This page collects calculated ionisation energy, minimum direct gap and electron affinity for 14 films that contain bromine. The calculations used r2SCAN in VASP.

```
crystal         crystal structure                               film  ionisation energy (eV)  minimum direct gap (eV)  electron affinity (eV)
Rb2SiI5Br(100)               I4mm                             15.8 Å                    5.95                     0.70                   5.245
Si2Ge2Br(0001)                  –  13 Å, H-capped, Br at the surface                    5.62                     0.91                   4.956
PbSbS2Br(100)                C2/m                              6.8 Å                    5.37                     0.79                   4.799
Cs2SeBr6(111)               Fm-3m                              6.2 Å                    6.53                     2.47                   4.067
CdBiS2Br(010)                C2/m                              4.0 Å                    6.57                     2.72                   3.851
MgInBr3(001)                 Pnma                             15.1 Å                    5.90                     2.60                   3.607
CsGeBr2Cl(010)                 Cm                             16.0 Å                    5.80                     2.64                   3.165
CuBr(110)             zinc blende                              4.0 Å                    4.76                     1.79                   2.975
KAgBr2(10-10)               P-3m1                              7.3 Å                    5.67                     2.94                   2.817
K5Br2Cl3(100)                C2/m                             13.3 Å                    6.58                     4.50                   2.121
CaBrCl(110)                  P2/m                              3.5 Å                    6.70                     4.77                   1.947
Ca2BrN(11-20)                R-3m                              7.3 Å                    3.11                     1.58                   1.561
H4BrN(110)                  P-43m                              8.4 Å                    5.79                     4.34                   1.450
SrHBr(100)                 P4/nmm                             12.5 Å                    5.45                     4.33                   1.122
```

Where the minimum direct gap is larger, the electron affinity is usually smaller. The tendency does not hold for CdBiS2Br(010) compared with Ca2BrN(11-20). CdBiS2Br(010) has the larger minimum direct gap, 2.72 eV against 1.58 eV. Its electron affinity of 3.851 eV is still larger than the 1.561 eV of Ca2BrN(11-20). The 3 crystals that contain chlorine have a mean minimum direct gap of 3.97 eV. The others average 2.29 eV. The largest minimum direct gap in the table belongs to CaBrCl(110), at 4.77 eV. The smallest belongs to Rb2SiI5Br(100), at 0.70 eV.